Using PBEsol in VASP 6.6.1, density of states near the Fermi level and formation energy were calculated for 10 crystals that contain tin, and the table gives the results. Mean atomic masses are taken from the formula and are not results of the calculations. Not all of these crystals are known to exist outside calculations. Results of this kind do not show which ones can be made.

```
crystal             DOS within 0.2 eV of the Fermi level (states/eV per atom)  mean atomic mass (u)  formation energy (eV/atom)
Ga2NiSnO6 (P-6m2)                                                       0.115                  41.3                       −1.35
BaTi2SnS6 (P4/mmm)                                                      0.280                  54.4                       −1.22
Nb3Ge4Sn (Pmm2)                                                         0.598                  86.0                        0.23
CdHg2SnS4 (Pmmm)                                                        0.181                  95.1                       −0.29
CrSn2 (P6_422)                                                          0.706                  96.5                        0.34
CuAgSn (R-3m)                                                           0.305                  96.7                        0.06
Co2Pt2SiSn3 (Pm)                                                        0.522                 111.5                       −0.38
Hf4Sn2CN (P-3m1)                                                        0.353                 122.2                       −1.03
Ag2PtSn (F-43m)                                                         0.347                 132.4                       −0.15
In2Ag2Au3Sn3 (Pm)                                                       0.387                 139.2                       −0.06
```

On the whole, the crystals with a higher formation energy are also those with a higher density of states near the Fermi level, with some exceptions. Against the trend, the density of states near the Fermi level of CuAgSn (0.305 states/eV per atom) is lower than that of Co2Pt2SiSn3 (0.522 states/eV per atom), even though the formation energy of CuAgSn is higher, 0.06 eV/atom against −0.38 eV/atom. Looking at the formation energy alone, the range runs from −1.35 eV/atom for Ga2NiSnO6 to 0.34 eV/atom for CrSn2.